Crystals that contain zirconium: mean nearest-neighbour distance and density of states near the Fermi level

Each of the 13 crystals that contain zirconium in the table has its mean nearest-neighbour distance and density of states near the Fermi level listed, as calculated with LAK in VASP 6.6.1.

\begin{tabular}{lrr}
\hline
crystal & mean nearest-neighbour distance (Å) & DOS within 0.2 eV of the Fermi level (states/eV per atom) \\
\hline
ZrTe (NiAs type) & 2.97 & 0.40 \\
Zr3GeSn2 (Cm) & 2.86 & 0.40 \\
Zr2Ni (I4/mcm) & 2.76 & 0.91 \\
ZrS (rock salt) & 2.64 & 0.69 \\
ZrTiSi2 (P2/m) & 2.62 & 0.47 \\
ZrNb3Si4 (Pm) & 2.54 & 0.48 \\
Zr2Ni2Si3Ge (Pm) & 2.47 & 0.52 \\
ZrHf4C4N (R3m) & 2.30 & 0.14 \\
Zr3NbN4 (Cmmm) & 2.28 & 0.39 \\
ZrNb3C4 (Cmmm) & 2.28 & 0.35 \\
Zr3TiN4 (R-3m) & 2.26 & 0.34 \\
ZrTi3C4 (Cmmm) & 2.21 & 0.12 \\
ZrTi3NbN5 (I4mm) & 2.14 & 0.38 \\
\hline
\end{tabular}

ZrTe tops the table in mean nearest-neighbour distance with 2.97 Å, while ZrTi3NbN5 comes last with 2.14 Å. In most pairs, the crystal with the higher density of states near the Fermi level also has the larger mean nearest-neighbour distance. Zr2Ni2Si3Ge and ZrTe go against this. The density of states near the Fermi level is 0.52 states/eV per atom for Zr2Ni2Si3Ge and 0.40 states/eV per atom for ZrTe, while the mean nearest-neighbour distance is 2.47 Å for Zr2Ni2Si3Ge and 2.97 Å for ZrTe, so Zr2Ni2Si3Ge has the smaller mean nearest-neighbour distance despite its higher density of states near the Fermi level. We find a further exception in ZrTi3NbN5 and ZrHf4C4N. Here ZrTi3NbN5 has the higher density of states near the Fermi level, 0.38 states/eV per atom versus 0.14 states/eV per atom, while its mean nearest-neighbour distance of 2.14 Å is smaller than the value of 2.30 Å for ZrHf4C4N.